**Table of minimum optical phonon frequency and band gap for crystals that contain sodium**

Calculated values of minimum optical phonon frequency and band gap are given below for 20 crystals that contain sodium. All were obtained with PBEsol in VASP.

| crystal | min. optical phonon at Γ (cm⁻¹) | band gap (eV) |
|---|---|---|
| K2NaCl3 (P-3m1) | 77 | 4.984 |
| K3NaSe2O8 (P-3m1) | 25 | 3.679 |
| NaNbO3 (R3c) | 82 | 2.668 |
| Na2Li2SeS (R3m) | 83 | 2.602 |
| KNaNb2O6 (R3m) | -28 | 2.160 |
| NaYS2 (R-3m) | 128 | 2.139 |
| NaCdCO3F (P-6m2) | -190 | 2.093 |
| Na2Te (antifluorite) | 139 | 2.025 |
| NaBiSeS (R3m) | 83 | 1.238 |
| NaCrO2 (R-3m) | 187 | 1.172 |
| Na4HgSb2 (R-3m) | -25 | 0.647 |
| NaTlO2 (R-3m) | 132 | 0.641 |
| NaCu3S2 (C2/m) | 38 | 0.269 |
| NaCdSb (P4/nmm) | 25 | 0.147 |
| NaCu2 (cubic Laves) | 122 | 0.000 |
| NaSi2 (P4_132) | 64 | 0.000 |
| Na3Cd (Fm-3m) | 75 | 0.000 |
| BaNaNb2O6 (P4/mmm) | 61 | 0.000 |
| NaZnO4 (P2/m) | 97 | 0.000 |
| NaTi2PC (P4mm) | 103 | 0.000 |

No consistent tendency linking the minimum optical phonon frequency to the band gap is observed in the table. Among the 3 crystals that contain potassium, the band gap averages 3.608 eV, against 0.920 eV among the others.

With PBEsol, band gaps are usually found to be smaller than measured values. A negative value in the phonon frequency table is to be read as an imaginary frequency. It shows that the structure cannot be regarded as stable in this form.